### Distance to the site's neighbours and change in volume per atom across point defects in crystals that contain silicon

The table below has 19 point defects in crystals that contain silicon in it. The columns are distance to the site's neighbours and change in volume per atom. None of it is measured. It all comes from PBEsol runs in VASP.

```
crystal,crystal structure,defect,mean distance to neighbours (Å),change in volume (%)
HgSiN2,R3m,"Ge-doped, cell of 28 atoms",1.7453,1.534
Ge2SiN4,Cc,"Ga-doped, cell of 28 atoms",1.8893,0.836
Ti2Si3C5,R3m,6.67% N,1.9376,-0.615
TaSiC2,P3m1,12.5% V,1.9473,-1.511
SiO2,P4_12_12,12.5% Sb,1.9763,5.205
SiGe3Sn2N8,Pm,"Bi-doped, cell of 28 atoms",2.1576,0.963
Si3N4,I-43d,"Ce-doped, cell of 28 atoms",2.1738,6.242
Al2SiO5,P-1,"Pb-doped, cell of 32 atoms",2.2360,7.674
Si4Ge9Sn3,P3m1,25% B,2.2939,-5.128
SiGe,R-3m,"7.14% Al, −1% biaxial strain in the (0001) plane",2.4348,0.829
Mn2SiS4,Pnma,"Al-doped, cell of 28 atoms",2.4399,-1.966
SiGeSn,P3m1,25% As,2.4731,0.893
LaMn2Si2,I4/mmm,"10% Sb, −1.5% biaxial strain in the (001) plane",2.5057,1.946
Ni3Si,R-3m,"16.7% Au, +1.2% biaxial strain in the (111) plane",2.5282,6.576
CoIrSi4,P4/mmm,"Au-doped, cell of 24 atoms",2.5406,1.732
Si2GeSn,P-4m2,"Sb-doped, +2% biaxial strain in the (001) plane, cell of 32 atoms",2.6163,-0.327
ScMnSi,P-62m,11.1% As,2.6715,0.193
Zr3TiSi4,Pm,"Al-doped, cell of 32 atoms",2.7120,0.738
BaMg2Zn2Si3,P-4m2,"Cs-doped, cell of 32 atoms",3.4252,0.976
```

The distance to the site's neighbours runs from 1.7453 Å for Ge-doped HgSiN2 up to 3.4252 Å for Cs-doped BaMg2Zn2Si3. What about the change in volume per atom and the distance to the site's neighbours? In this table I don't see a clear link between them. Mean distance to the site's neighbours: 1.9915 Å for the 4 crystals that contain nitrogen, 2.4492 Å for the others. Here's a pair worth a look. Change in volume per atom: 0.963 % for Bi-doped SiGe3Sn2N8, 0.976 % for Cs-doped BaMg2Zn2Si3. Close. Distance to the site's neighbours: 2.1576 Å and 3.4252 Å. Not close.